# Table of band gap, volume per atom and effective electron mass for crystals of space group Cm that contain oxygen

The following table holds calculated values. It gives the band gap, volume per atom and effective electron mass for 7 crystals of space group Cm that contain oxygen. The calculations used PBE+D3(BJ) in the unnamed plane-wave code. The formula of each crystal gives its mean atomic mass. No calculation is involved in that value.

```json
[
  {"crystal": "NaZr2HO5", "band gap (eV)": 2.84, "mean atomic mass (u)": 32, "volume per atom (Å³)": 12.867, "electron mass (mₑ)": 1.333},
  {"crystal": "W3MoS6O2", "band gap (eV)": 0.80, "mean atomic mass (u)": 73, "volume per atom (Å³)": 16.323, "electron mass (mₑ)": 0.895},
  {"crystal": "W3MoS2O6", "band gap (eV)": 0.84, "mean atomic mass (u)": 67, "volume per atom (Å³)": 13.335, "electron mass (mₑ)": 0.749},
  {"crystal": "W3MoS4O4", "band gap (eV)": 0.76, "mean atomic mass (u)": 70, "volume per atom (Å³)": 14.697, "electron mass (mₑ)": 0.653},
  {"crystal": "NaHf2HO5", "band gap (eV)": 3.00, "mean atomic mass (u)": 51, "volume per atom (Å³)": 12.742, "electron mass (mₑ)": 0.610},
  {"crystal": "MgSn3O4", "band gap (eV)": 1.18, "mean atomic mass (u)": 56, "volume per atom (Å³)": 15.955, "electron mass (mₑ)": 0.375},
  {"crystal": "MgSn5O6", "band gap (eV)": 0.76, "mean atomic mass (u)": 59, "volume per atom (Å³)": 17.292, "electron mass (mₑ)": 0.320}
]
```

Crystals with a larger band gap mostly have a smaller volume per atom. W3MoS6O2 and W3MoS4O4 go against this tendency. The band gap of W3MoS6O2 is larger, at 0.80 eV against 0.76 eV. Yet its volume per atom is larger, at 16.323 Å³ against 14.697 Å³. Consider the 3 crystals that contain sulfur. Their band gap has a mean of 0.80 eV. The other crystals have a mean band gap of 1.94 eV.

With PBE+D3(BJ), calculated band gaps usually fall below the measured values. Whether each of these crystals can be made is not shown by these calculations. Some have so far existed only on paper.